The electron affinity, ionisation energy and band gap of films with (11-20) faces that contain oxygen, as calculated

The table lists electron affinity, ionisation energy and band gap for 8 films with (11-20) faces that contain oxygen. I calculated every value with revTPSS, running VASP. The crystal structures were relaxed with PBE before these calculations.

| crystal | crystal structure | film | electron affinity (eV) | ionisation energy (eV) | band gap (eV) |
|---|---|---|---|---|---|
| LiCoO2(11-20) | P6_3mc | 5.7 Å | 4.5 | 4.678 | 0.18 |
| LaInCu2O4(11-20) | – | 8 Å, In at the surface | 3.6 | 4.993 | 1.39 |
| Y2Al2SeO5(11-20) | – | 11 Å, Se at the surface | 4.3 | 7.106 | 2.79 |
| Ba2SO(11-20) | P3m1 | 9.2 Å | 1.5 | 3.876 | 2.41 |
| CdMoSnO6(11-20) | P312 | 5.3 Å | 4.9 | 7.510 | 2.63 |
| MgScGaO4(11-20) | R3m | 6.7 Å | 2.6 | 5.845 | 3.23 |
| YAlO3(11-20) | – | 11 Å, O at the surface | 2.3 | 6.461 | 4.17 |
| LaCuO2(11-20) | – | 8 Å, La at the surface | 1.4 | 3.609 | 2.20 |

- CdMoSnO6(11-20) has the highest ionisation energy in the table, at 7.510 eV, and LaCuO2(11-20) the lowest, at 3.609 eV.
- On the whole, the ionisation energy rises with the electron affinity in this table.
- LiCoO2(11-20) and YAlO3(11-20) go the other way. The electron affinity is 4.5 eV for LiCoO2(11-20) and 2.3 eV for YAlO3(11-20), so larger for LiCoO2(11-20), but the ionisation energy of LiCoO2(11-20) is lower, 4.678 eV against 6.461 eV.